# Maximum gap near the Fermi level, maximum shift of a host atom and defect formation energy computed for magnesium vacancies

The table below lists the maximum gap near the Fermi level, maximum shift of a host atom and defect formation energy of 9 magnesium vacancies, calculated with PBEsol in the unnamed plane-wave code.

<table>
<tr><th>crystal</th><th>crystal structure</th><th>defect</th><th>max. gap near the Fermi level (eV)</th><th>max. shift of a host atom (Å)</th><th>defect formation energy (eV)</th></tr>
<tr><td>Mg2Pd3O8</td><td>P6_3mc</td><td>Mg vacancy (6-fold site), cell of 25 atoms</td><td>0.8</td><td>1.17</td><td>7.41</td></tr>
<tr><td>Ba2MgP2</td><td>Ibam</td><td>Mg vacancy, cell of 29 atoms</td><td>0.7</td><td>0.52</td><td>2.67</td></tr>
<tr><td>Mg3Sb2</td><td>P-3m1</td><td>Mg vacancy (7-fold site), −1.5% biaxial strain in the (0001) plane, cell of 44 atoms</td><td>0.4</td><td>0.34</td><td>1.58</td></tr>
<tr><td>MgCdTe2</td><td>P3m1</td><td>Mg vacancy, cell of 35 atoms</td><td>1.2</td><td>0.30</td><td>3.74</td></tr>
<tr><td>Mg2ZnCdO4</td><td>P3m1</td><td>Mg vacancy (site 2 of 2), cell of 31 atoms</td><td>0.9</td><td>0.26</td><td>8.51</td></tr>
<tr><td>Mg4Si2GeSnN8</td><td>P1</td><td>Mg vacancy (site 2 of 4), cell of 31 atoms</td><td>2.1</td><td>0.22</td><td>6.72</td></tr>
<tr><td>MgIn2O4</td><td>spinel</td><td>Mg vacancy, cell of 27 atoms</td><td>1.9</td><td>0.17</td><td>9.03</td></tr>
<tr><td>Mg2VO3</td><td>Immm</td><td>Mg vacancy, cell of 47 atoms</td><td>1.3</td><td>0.16</td><td>1.20</td></tr>
<tr><td>MgSiO3</td><td>R3c</td><td>Mg vacancy, cell of 39 atoms</td><td>5.2</td><td>0.12</td><td>8.26</td></tr>
</table>

The maximum gap near the Fermi level and the maximum shift of a host atom tend to run in opposite directions: where the maximum gap near the Fermi level is larger, the maximum shift of a host atom is usually smaller. Compare the Mg vacancy in Mg2Pd3O8 and the Mg vacancy in Mg3Sb2: the maximum gap near the Fermi level is 0.8 eV for the Mg vacancy in Mg2Pd3O8 and 0.4 eV for the Mg vacancy in Mg3Sb2, so the Mg vacancy in Mg2Pd3O8 has the larger maximum gap near the Fermi level. Its maximum shift of a host atom, however, is larger: 1.17 Å against 0.34 Å. Only neutral defects are considered, and the reference for exchanged atoms is the pure elements.